The table lists the formation energy and density of states near the Fermi level of 11 crystals that contain indium, calculated with LDA in SIESTA. The mean atomic mass column follows from the formulas and is not an outcome of the calculations.

\begin{tabular}{lrrrr}
\hline
crystal & structure & mean atomic mass (u) & formation energy (eV/atom) & DOS within 0.2 eV of the Fermi level (states/eV per atom) \\
\hline
GaIn2As2N & Imm2 & 77 & -0.166 & 0.10 \\
In4AsN3 & Cm & 72 & -0.143 & 0.11 \\
In3As2N & P3m1 & 85 & -0.056 & 0.13 \\
AlInSbN & R3m & 69 & -0.175 & 0.24 \\
InPd & CsCl type & 111 & -0.545 & 0.35 \\
InAuIN & R3m & 113 & 0.216 & 0.36 \\
In4Au & Ccce & 131 & -0.108 & 0.37 \\
Al2GaInSe6 & P-3m1 & 71 & -0.579 & 0.37 \\
In2CuAu & P-3m1 & 123 & -0.080 & 0.40 \\
Ta3In & P4/mmm & 164 & 0.037 & 0.53 \\
In2NiBi2 & I4mm & 141 & 0.088 & 0.54 \\
\hline
\end{tabular}

In terms of density of states near the Fermi level, In2NiBi2 (0.54 states/eV per atom) and GaIn2As2N (0.10 states/eV per atom) mark the two ends of the range. The table shows a tendency for density of states near the Fermi level and mean atomic mass to increase together: where the density of states near the Fermi level is higher, the mean atomic mass is mostly higher. AlInSbN and GaIn2As2N run against this tendency. The density of states near the Fermi level of AlInSbN is higher (0.24 states/eV per atom against 0.10 states/eV per atom), yet its mean atomic mass is lower (69 u against 77 u). The comparison of Al2GaInSe6 with In3As2N yields a further exception. Of the two, Al2GaInSe6 has the higher density of states near the Fermi level, 0.37 states/eV per atom as opposed to 0.13 states/eV per atom. Its mean atomic mass, however, is lower: 71 u for Al2GaInSe6 against 85 u for In3As2N. Separating the table into the 3 crystals that contain arsenic and the rest gives mean values of density of states near the Fermi level of 0.11 states/eV per atom and 0.40 states/eV per atom, respectively.